### Longitudinal speed of sound and shear modulus of crystals that contain zirconium

For 14 crystals that contain zirconium, longitudinal speed of sound and shear modulus were calculated with PET-OMat-S using UPET. The results are tabulated below.

```
crystal	longitudinal speed of sound (km/s)	shear modulus (GPa)
ZrHfN2 (P-3m1)	6.4	141
Zr4NbCrN6 (P-3m1)	7.5	128
Zr4Ta2CN5 (P3m1)	6.5	114
Zr2VW3Si3 (Amm2)	5.7	97
ZrHfSi2 (Pmc2_1)	5.8	89
ZrCoRuSi2 (I-4m2)	6.5	88
ZrHfTiAlN (Amm2)	5.8	85
ZrNbIr2 (Amm2)	4.8	74
ZrZnAl2N4 (Pm)	7.5	73
ZrNb2IrSi4 (Pm)	5.8	64
ZrIrSi2 (Pmn2_1)	5.2	55
ErZrC4 (Pmmm)	5.2	49
Zr2VZn3 (R-3m)	4.6	38
Zr2NiPt (P4/mmm)	4.0	15
```

Where the longitudinal speed of sound is higher, the shear modulus is mostly higher as well. An exception: the longitudinal speed of sound of ZrZnAl2N4 is higher than that of Zr2VW3Si3 (7.5 km/s against 5.7 km/s), whereas its shear modulus is lower (73 GPa against 97 GPa). ZrHfN2 and ZrCoRuSi2 have nearly the same longitudinal speed of sound (6.4 km/s and 6.5 km/s) but clearly different shear modulus (141 GPa and 88 GPa). Of the crystals listed, 5 contain nitrogen. Their mean longitudinal speed of sound is 6.7 km/s, compared with 5.3 km/s for the others.